Below are 7 crystals that contain arsenic with their density, volume per atom and formation energy. All values were calculated in Quantum ESPRESSO 7.5 at the PW91 level.

```
crystal      structure  density (g/cm³)  volume per atom (Å³)  formation energy (eV/atom)
TaAs             P-62m           10.493                20.246                       0.048
GaInAs2           P3m1            5.214                26.625                      -0.262
CsSr2AsCl2       P-6m2            3.587                35.026                      -1.736
K4Na4AsPCl2         Pm            1.945                30.250                      -0.842
BaAs2           P6/mmm            5.473                29.044                      -0.778
Sb2AsN           P-4m2            5.504                25.075                       0.569
In2AsN           P-4m2            6.016                21.985                       0.110
```

On the whole, crystals with a larger volume per atom have a lower formation energy, though not without exception. The trend fails for Sb2AsN and TaAs. Although the volume per atom of Sb2AsN is larger (25.075 Å³, against 20.246 Å³), its formation energy is higher, at 0.569 eV/atom against 0.048 eV/atom. Sb2AsN has the highest formation energy, at 0.569 eV/atom. CsSr2AsCl2 has the lowest, at -1.736 eV/atom.